Crystals that contain tellurium: longitudinal speed of sound, elastic constant C44 and elastic constant C11

The longitudinal speed of sound, elastic constant C44 and elastic constant C11 shown below were computed for 18 crystals that contain tellurium using PET-OMAD-S+D3(BJ) in UPET 0.3.1.

<table>
<tr><th>crystal</th><th>structure</th><th>longitudinal speed of sound (km/s)</th><th>C44 (GPa)</th><th>C11 (GPa)</th></tr>
<tr><td>In4GeBi2Te</td><td>I-42m</td><td>2.967</td><td>16</td><td>52.6</td></tr>
<tr><td>CdTe</td><td>wurtzite</td><td>3.183</td><td>11</td><td>61.5</td></tr>
<tr><td>Cd5Te2Se2S</td><td>R3m</td><td>3.464</td><td>11</td><td>75.2</td></tr>
<tr><td>ZnCdTe2</td><td>P3m1</td><td>3.473</td><td>15</td><td>71.5</td></tr>
<tr><td>InCuTe2</td><td>I-42d</td><td>3.530</td><td>26</td><td>68.0</td></tr>
<tr><td>GaAg2BTe4</td><td>I-4</td><td>3.624</td><td>21</td><td>83.0</td></tr>
<tr><td>AsPTe2Se</td><td>R3m</td><td>3.757</td><td>33</td><td>98.8</td></tr>
<tr><td>Zn5CdTe3Se3</td><td>P3m1</td><td>3.824</td><td>18</td><td>84.1</td></tr>
<tr><td>Mg5Te3Se2</td><td>I-4m2</td><td>3.892</td><td>15</td><td>61.3</td></tr>
<tr><td>Zn5Te3Se2</td><td>I-4m2</td><td>3.965</td><td>33</td><td>100.5</td></tr>
<tr><td>Zn2Cd2TeS3</td><td>P3m1</td><td>4.073</td><td>16</td><td>80.9</td></tr>
<tr><td>Mg3Te2S</td><td>P3m1</td><td>4.084</td><td>9</td><td>62.9</td></tr>
<tr><td>Zn3Te2S</td><td>P3m1</td><td>4.126</td><td>22</td><td>100.5</td></tr>
<tr><td>Zn5Te2Se2S</td><td>R3m</td><td>4.201</td><td>22</td><td>105.0</td></tr>
<tr><td>Mg2Cd2TeS3</td><td>R3m</td><td>4.229</td><td>14</td><td>77.0</td></tr>
<tr><td>MgZn5Te3S3</td><td>P3m1</td><td>4.360</td><td>20</td><td>96.3</td></tr>
<tr><td>Zn6TeSe3S2</td><td>P3m1</td><td>4.470</td><td>24</td><td>106.7</td></tr>
<tr><td>GaBiTeO6</td><td>P312</td><td>5.600</td><td>71</td><td>257.3</td></tr>
</table>

In most cases, a crystal with a higher elastic constant C11 than another also has a higher elastic constant C44. Among the departures from this tendency is Zn5CdTe3Se3. Its elastic constant C11 of 84.1 GPa exceeds the 68.0 GPa of InCuTe2, whereas its elastic constant C44 (18 GPa) is lower than the 26 GPa found for InCuTe2. The elastic constant C11 ranges from 52.6 GPa for In4GeBi2Te to 257.3 GPa for GaBiTeO6.